Table of formation energy, shear modulus and mean nearest-neighbour distance for crystals of 5 elements

The table lists the formation energy, shear modulus and mean nearest-neighbour distance of 10 crystals of 5 elements, all calculated with SevenNet-l3i5+D3(BJ) in SevenNet 0.13.0.

| crystal | formation energy (eV/atom) | shear modulus (GPa) | mean nearest-neighbour distance (Å) |
|---|---|---|---|
| La4Lu2ScAlO12 (Cm) | −3.4716 | 53 | 2.126 |
| Ba4ZrHf2PbO12 (I4/mmm) | −3.0202 | 87 | 2.260 |
| Ba2Sr3Ta2Nb2O15 (P3m1) | −3.0079 | 28 | 2.085 |
| ZrHfSi2N4O2 (P1) | −1.8198 | 54 | 1.777 |
| Na2InH4O4F (P4/nmm) | −1.4964 | 12 | 1.366 |
| Hg3BiSbS2Cl8 (Cm) | −0.8064 | 9 | 2.557 |
| WMo3Te2SeS5 (Pm) | −0.7342 | 20 | 2.465 |
| AlGa2InSbAs3 (Cm) | −0.2163 | 24 | 2.513 |
| Bi4Sb4Te10SeS (P1) | −0.2136 | 16 | 2.954 |
| BiSb2AsTe4S2 (Cm) | −0.1756 | 12 | 2.736 |

In most cases, a higher formation energy went with a lower shear modulus. AlGa2InSbAs3 and Na2InH4O4F went against this. With a formation energy of −0.2163 eV/atom, AlGa2InSbAs3 exceeded Na2InH4O4F, at −1.4964 eV/atom, yet the shear modulus of AlGa2InSbAs3 was 24 GPa and thus higher than the 12 GPa of Na2InH4O4F. The calculated shear modulus was highest for Ba4ZrHf2PbO12 (87 GPa) and lowest for Hg3BiSbS2Cl8 (9 GPa).